For this table we calculated the lattice parameter c and density of 12 crystals of space group R3, using revPBE as implemented in GPAW.

```
crystal    c (Å)  density (g/cm³)
Li2TaPO6   12.91            5.706
ScAl2InO6  13.58            4.886
YAl2GaO6   13.64            4.836
ScAl2GaO6  13.77            4.353
ScAlGa2O6  13.82            4.896
Al2GaInO6  13.83            5.366
Li2TaSbO6  13.86            6.236
AlGa2InO6  13.88            5.870
LuAlGa2O6  13.91            6.708
LuAl2GaO6  13.91            6.219
Li2TaNbO6  14.04            5.713
ScGaIn2O6  14.46            5.974
```

The density spans from 4.353 g/cm³ for ScAl2GaO6 up to 6.708 g/cm³ for LuAlGa2O6. As a rule of thumb for this set, the higher the density, the larger the lattice parameter c, with some exceptions. One exception is Li2TaSbO6. Its density is higher than that of Li2TaNbO6 (6.236 g/cm³ against 5.713 g/cm³), yet its lattice parameter c is smaller (13.86 Å against 14.04 Å).

The volumes come from revPBE, which usually puts them slightly above measured values. Densities are therefore slightly too low.